Here are 6 films with (110) faces. We calculated their ionisation energy, electron affinity and minimum direct gap with PBE+D4, using VASP. One thing to know: the crystal structures came from an earlier relaxation with PBE.

| crystal | crystal structure | film | ionisation energy (eV) | electron affinity (eV) | minimum direct gap (eV) |
|---|---|---|---|---|---|
| BaSrO2(110) | P4/mmm | 5.4 Å | 2.8 | 1.224 | 1.619 |
| KCl(110) | CsCl type | 13.6 Å | 5.6 | 1.330 | 4.233 |
| KI(110) | CsCl type | 6.1 Å | 5.1 | 1.992 | 3.124 |
| BaSe(110) | rock salt | 18.9 Å | 3.9 | 2.237 | 1.722 |
| AlAs(110) | zinc blende | 4.1 Å | 5.6 | 3.704 | 2.114 |
| GaAs(110) | zinc blende | 16.3 Å | 4.9 | 4.208 | 0.674 |

Put the ionisation energy next to the minimum direct gap. Mostly, when one goes up, so does the other. Here's an exception. The ionisation energy of AlAs(110), 5.6 eV, is higher than the 5.1 eV of KI(110). Even so, the minimum direct gap of AlAs(110) is smaller: 2.114 eV, where KI(110) has 3.124 eV.